Data: net spin moments per atom of crystals of space group P3m1

The table lists net spin moments per atom for 8 crystals of space group P3m1, calculated with HSE03 in VASP. Structures: relaxed with rev-vdW-DF2 prior to these calculations. Mean atomic masses are taken from the formulas, not from the calculations.

| crystal | net moment per atom (μB) | mean atomic mass (u) |
|---|---|---|
| MnGeBi2Te5 | 0.556 | 132 |
| MnIn2GeTe5 | 0.555 | 111 |
| VGe2SbTe5 | 0.225 | 106 |
| MnGa2GeTe5 | 0.449 | 101 |
| Sc2MnGeTe5 | 0.555 | 95 |
| VGe2SbSe5 | 0.222 | 79 |
| VSn3SeS7 | 0.084 | 59 |
| VGe2SbS5 | 0.222 | 53 |

Crystals with a larger net spin moment per atom mostly have a higher mean atomic mass as well. The tendency does not hold for Sc2MnGeTe5 and VGe2SbTe5. Although the net spin moment per atom of Sc2MnGeTe5 (0.555 μB) is larger than that of VGe2SbTe5 (0.225 μB), its mean atomic mass (95 u) is lower than that of VGe2SbTe5 (106 u). The mean net spin moment per atom is 0.188 μB among the 4 crystals that contain vanadium and 0.529 μB among the others.

Whether each crystal can be synthesized is not established by these calculations, and some are known only on paper.